The band gaps of crystals that contain selenium

The band gaps of 8 crystals that contain selenium are shown below. They were computed with PySCF at the HSE06 level. Before the calculations, all structures were relaxed with PBE+D3(BJ). The mean atomic mass depends only on the formula. The calculations do not affect it.

| crystal | structure | mean atomic mass (u) | band gap (eV) |
|---|---|---|---|
| SnSeS | I2_12_12_1 | 77 | 2.174 |
| Al2TeSe | R3m | 65 | 1.564 |
| HfSeS | P2/m | 97 | 1.166 |
| InSe | C2/m | 97 | 1.118 |
| ZrSe2 | CdI2 type | 83 | 0.603 |
| HgSnSe2 | Cm | 119 | 0.491 |
| In2TeSe | R3m | 109 | 0.452 |
| Sb2TeSe2 | R-3m | 106 | 0.417 |

Most crystals with a higher mean atomic mass show a smaller band gap. HgSnSe2 goes against this tendency when set beside Sb2TeSe2. Its mean atomic mass is higher (119 u against 106 u). Its band gap is larger (0.491 eV against 0.417 eV). Among these crystals, the band gap is largest for SnSeS and smallest for Sb2TeSe2. The values are 2.174 eV and 0.417 eV.